Computed values of the band gap and effective electron mass are given for 7 crystals of three elements. We used PBEsol within GPAW 26.7.0. Unlike the other columns, the mean atomic mass comes from the formula.

| crystal | band gap (eV) | mean atomic mass (u) | electron mass (mₑ) |
|---|---|---|---|
| KZnAs (P-6m2) | 0.3 | 59.8 | 0.048 |
| CuAgCl2 (P3m1) | 0.3 | 60.6 | 0.178 |
| CuInS2 (P6_3/mmc) | 0.9 | 60.6 | 0.207 |
| Ge3SnO8 (C2/m) | 1.2 | 38.7 | 0.204 |
| Si7GeC8 (F-43m) | 1.3 | 22.8 | 0.309 |
| AgAsO2 (C2/m) | 1.8 | 53.7 | 0.587 |
| Na2InCl3 (P-3m1) | 2.6 | 44.5 | 0.790 |

Crystals with a larger band gap tend to have a larger effective electron mass. The trend is not strict. Ge3SnO8 and CuInS2 run against this trend. Ge3SnO8 has the larger band gap (1.2 eV against 0.9 eV). Yet its effective electron mass is smaller (0.204 mₑ against 0.207 mₑ).